Table: mean nearest-neighbour distance and layer spacing for sheets that contain arsenic

Here we have 9 sheets that contain arsenic. For each one the table gives the mean nearest-neighbour distance and layer spacing. These are calculated values, from SevenNet-0+D3(BJ) runs in SevenNet.

```
crystal                         form  mean nearest-neighbour distance (Å)  layer spacing (Å)
LuTlAsCl                    4 layers                                2.833              7.895
SbAsI6                      2 layers                                2.820              6.908
SbAsTeSe2    turned 180°, Se over As                                2.778              9.469
As2Se3                      3 layers                                2.488              4.860
SiPbAs2                     2 layers                                2.453              8.485
Si3Ge3As2P4                 2 layers                                2.317              6.708
As2S3                       2 layers                                2.315              4.706
SbAsO4                      2 layers                                1.772              5.472
AsPO4                       2 layers                                1.596              4.032
```

Now compare layer spacing and mean nearest-neighbour distance. Crystals with a larger layer spacing mostly have a larger mean nearest-neighbour distance as well. This is a tendency, not a strict rule. Here is a case that breaks the rule. SbAsTeSe2 has a layer spacing of 9.469 Å, LuTlAsCl one of 7.895 Å. So the layer spacing is larger for SbAsTeSe2. Its mean nearest-neighbour distance is 2.778 Å, though, and that is smaller than 2.833 Å for LuTlAsCl. In this set, SbAsTeSe2 has the largest layer spacing: 9.469 Å. AsPO4 lies at the other end, with 4.032 Å.